## Electron affinity, minimum direct gap and ionisation energy across films with (11-20) faces

This brief covers 12 films with (11-20) faces. Their electron affinity, minimum direct gap and ionisation energy, as listed in the table, were calculated with WC in GPAW. The crystal structures had been relaxed beforehand with r2SCAN.

```
crystal          crystal structure             film  electron affinity (eV)  minimum direct gap (eV)  ionisation energy (eV)
Si3GeSn2(11-20)               P3m1  8.2 Å, H-capped                     3.4                      1.0                    4.39
YTlS2(11-20)                  R-3m            7.9 Å                     3.0                      2.2                    4.80
Ga2AsN(11-20)                  R3m            5.4 Å                     4.5                      0.6                    4.89
B3SbAs2(11-20)                P3m1            7.0 Å                     4.5                      0.7                    4.95
HgZnTe2(11-20)                 R3m            8.9 Å                     4.0                      1.1                    5.10
Ca2TeSe(11-20)                 R3m            9.5 Å                     2.8                      2.4                    5.16
Al3AsPN(11-20)                P3m1            7.3 Å                     4.0                      1.3                    5.30
Ga2PN(11-20)                  P3m1            3.5 Å                     3.2                      2.3                    5.50
ZnCdSe2(11-20)                 R3m            4.1 Å                     3.5                      2.3                    5.82
MgBeHgS3(11-20)               P3m1            7.7 Å                     3.9                      1.9                    5.86
MgHg2S3(11-20)                P3m1            8.2 Å                     4.5                      1.4                    5.90
MgZnSeS(11-20)                 R3m            8.1 Å                     3.6                      2.5                    6.11
```

Crystals with a larger minimum direct gap tend to have a smaller electron affinity. The tendency does not hold for MgZnSeS(11-20) and YTlS2(11-20). Although MgZnSeS(11-20) has a larger minimum direct gap (2.5 eV, against 2.2 eV for YTlS2(11-20)), its electron affinity of 3.6 eV is larger than the 3.0 eV of YTlS2(11-20). Separating the table into the 3 crystals that contain arsenic and the rest gives mean values of minimum direct gap of 0.9 eV and 1.9 eV, respectively.